### The surface energy, band gap and ionisation energy of films that contain nitrogen from calculations

For 11 films that contain nitrogen, we compute the surface energy, band gap and ionisation energy with LDA, using GPAW 26.7.0, and collect the results in the table below.

```
crystal	crystal structure	film	surface energy (J/m²)	band gap (eV)	ionisation energy (eV)
YScAlN3(11-20)	P3m1	4.7 Å	2.8	0.6	3.69
AlN(10-10)	wurtzite	16.1 Å	2.5	2.8	5.90
SrHfN2(11-20)	R-3m	4.9 Å	2.2	0.2	2.92
Sc2AlIn3N6(010)	C2/m	14.3 Å	2.1	0.6	4.26
InAlN2(110)	I-42d	6.6 Å	2.1	1.0	5.53
Si2N2O(110)	Cmc2_1	18.7 Å	2.1	3.8	6.96
CuPN2(110)	I-42d	7.7 Å	2.0	1.5	5.97
MgGeN2(100)	Pna2_1	8.2 Å	1.9	1.4	5.12
ScInN2(110)	P4/mmm	9.0 Å	1.2	0.2	4.09
B2PN(11-20)	R3m	5.8 Å	0.4	1.0	5.51
KNO3(010)	Pnma	10.6 Å	0.4	2.4	6.37
```

Taking the 3 crystals that contain scandium as one group, we obtain a mean band gap of 0.5 eV. The other crystals give 1.8 eV. As a rule, the table shows a higher ionisation energy for crystals whose band gap is larger. The trend breaks for MgGeN2(100) and InAlN2(110). Although the band gap of MgGeN2(100) is larger (1.4 eV, compared with 1.0 eV for InAlN2(110)), the ionisation energy of MgGeN2(100) is lower (5.12 eV, compared with 5.53 eV).